### Calculated density, elastic constant C13 and elastic constant C33 of crystals that contain sodium

For 9 crystals that contain sodium, the density, elastic constant C13 and elastic constant C33 were calculated with SevenNet-0 using SevenNet. The results are tabulated below.

| crystal | structure | density (g/cm³) | C13 (GPa) | C33 (GPa) |
|---|---|---|---|---|
| NaTi4BiO8 | R3m | 5.294 | 89.8 | 186.9 |
| NaAlPt3 | P6/mmm | 12.050 | 82.5 | 235.3 |
| Na4TaO4 | I4/m | 3.943 | 37.0 | 64.5 |
| NaAuCl2 | P4/mmm | 5.505 | 32.2 | 76.9 |
| Na2S | P6_3/mmc | 2.085 | 17.7 | 32.3 |
| NaYBi | I4/mmm | 5.283 | 15.9 | 35.4 |
| Na2Se | P6_3/mmc | 2.950 | 13.9 | 30.9 |
| Na2Te | P6_3/mmc | 3.394 | 9.9 | 27.6 |
| Na5CuSb2 | R-3m | 3.316 | 8.2 | 40.9 |

The elastic constant C13 was highest for NaTi4BiO8, with 89.8 GPa, and lowest for Na5CuSb2, with 8.2 GPa. The elastic constant C13 mostly rose with the elastic constant C33 across the table. An exception appeared between Na5CuSb2 and Na2S. The elastic constant C33 was 40.9 GPa for Na5CuSb2 and 32.3 GPa for Na2S, but the elastic constant C13 was 8.2 GPa and 17.7 GPa, so the elastic constant C13 of Na5CuSb2 was lower. The series Na2S 17.7 GPa, Na2Se 13.9 GPa, Na2Te 9.9 GPa differed in one element only, taken down a group, and the elastic constant C13 dropped at each step.